# Computed density of states near the Fermi level and defect formation energy across selenium vacancies

The table below lists density of states near the Fermi level and defect formation energy for 10 selenium vacancies, all calculated with PBE+D3(BJ) in the unnamed code.

```
crystal      crystal structure                                                defect  DOS within 0.4 eV of the Fermi level (states/eV per atom)  defect formation energy (eV)
Hf4TiSe8S2                P3m1            Se vacancy (site 3 of 8), cell of 44 atoms                                                       0.26                           3.6
Pt3Se4S2                 P-3m1            Se vacancy (site 2 of 2), cell of 35 atoms                                                       0.26                           2.0
Cu2TeSe                   Pmm2                          Se vacancy, cell of 31 atoms                                                       0.45                           1.0
AuSe                      C2/m                          Se vacancy, cell of 35 atoms                                                       0.23                           1.7
TaSnSe4                   P2/m  Se vacancy (next to 1 Sn and 2 Ta), cell of 23 atoms                                                       0.35                           1.8
TaW2SnSe3S5               P3m1           Se vacancy (next to 3 Ta), cell of 47 atoms                                                       0.26                           2.5
TiTaSe4                  P-6m2           Se vacancy (next to 3 Ta), cell of 23 atoms                                                       0.45                           2.7
Pt2Se3S                  P-3m1            Se vacancy (site 2 of 3), cell of 35 atoms                                                       0.26                           1.8
ZrTiTeSe3                   Pm            Se vacancy (site 2 of 3), cell of 23 atoms                                                       0.41                           2.4
Hf3TeSe4S                 P3m1            Se vacancy (site 2 of 4), cell of 35 atoms                                                       0.29                           4.0
```

The Se vacancy in Hf3TeSe4S has the highest defect formation energy here (4.0 eV), and the Se vacancy in Cu2TeSe the lowest (1.0 eV). No clear trend links defect formation energy to density of states near the Fermi level in this set. The 5 crystals that contain sulfur have a mean defect formation energy of 2.8 eV, the others one of 1.9 eV.